# Net spin moment per atom and band gap on the k-point mesh for a set of crystals that contain mercury

The following 11 crystals that contain mercury are listed with their net spin moment per atom and band gap on the k-point mesh, as calculated with PBE+U in the program VASP. Gaps under 0.1 eV are given as zero. Unlike the other columns, the mean atomic mass is not calculated but taken from the formula of each crystal.

| crystal | structure | net moment per atom (μB) | gap on the k-point mesh (eV) | mean atomic mass (u) |
|---|---|---|---|---|
| Gd8CoHg3 | P6_3mc | 4.92 | 0.00 | 159.89 |
| EuHgGe | Imm2 | 2.38 | 0.00 | 141.73 |
| Eu2Zn3Hg6 | R-3c | 1.32 | 0.00 | 154.87 |
| MnHgSbO4 | P4_322 | 0.67 | 0.00 | 63.04 |
| InNiHgO4 | Imma | 0.14 | 0.00 | 62.59 |
| AlCoHgO4 | Imma | 0.00 | 1.59 | 50.07 |
| K2MnHgF6 | I4/mmm | 0.00 | 0.87 | 44.77 |
| CrHg2O3 | C2/c | 0.00 | 0.19 | 83.53 |
| CsNiHgF6 | Imma | 0.00 | 1.92 | 56.24 |
| VHgF5 | C2/c | 0.00 | 1.39 | 49.50 |
| CoHgF4 | Pbcn | 0.00 | 0.75 | 55.92 |

A mean band gap on the k-point mesh of 1.23 eV is found for the 4 crystals that contain fluorine, against 0.25 eV for all other entries. On the whole, the crystals whose band gap on the k-point mesh is larger are those whose net spin moment per atom is smaller. Some of the crystals considered here exist only on paper, and calculations like these do not show whether all of them can be made.